Elastic constant C44, transverse speed of sound and bulk modulus of crystals that contain aluminium

This covers 10 crystals that contain aluminium. For each one the table gives elastic constant C44, transverse speed of sound and bulk modulus, calculated with LDA in CP2K.

```
crystal	structure	C44 (GPa)	transverse speed of sound (km/s)	bulk modulus (GPa)
AlN	zinc blende	190	6.19	203.44
Sc3AlN4	Pm-3m	190	6.36	228.69
AlGaO3	cubic perovskite	72	3.84	189.39
AlGa2As2P	P3m1	42	3.26	79.03
Al3AsP2	P3m1	41	4.02	83.64
AlGa2As2N	P3m1	41	2.87	92.46
AlSb	zinc blende	41	2.72	56.55
AlGaS3	R3c	39	3.57	103.75
Al3GaH12	R-3m	30	4.66	34.84
Al3Bi2As	P3m1	26	2.27	53.30
```

If you sort by elastic constant C44, the bulk modulus mostly rises along with it. A higher elastic constant C44 tends to mean a higher bulk modulus. AlGaS3 and AlGa2As2P are a counterexample. With 42 GPa against 39 GPa, AlGa2As2P has the higher elastic constant C44. But its bulk modulus is lower: 79.03 GPa, against 103.75 GPa for AlGaS3. The 3 crystals that contain nitrogen have a mean elastic constant C44 of 140 GPa. The others average 42 GPa.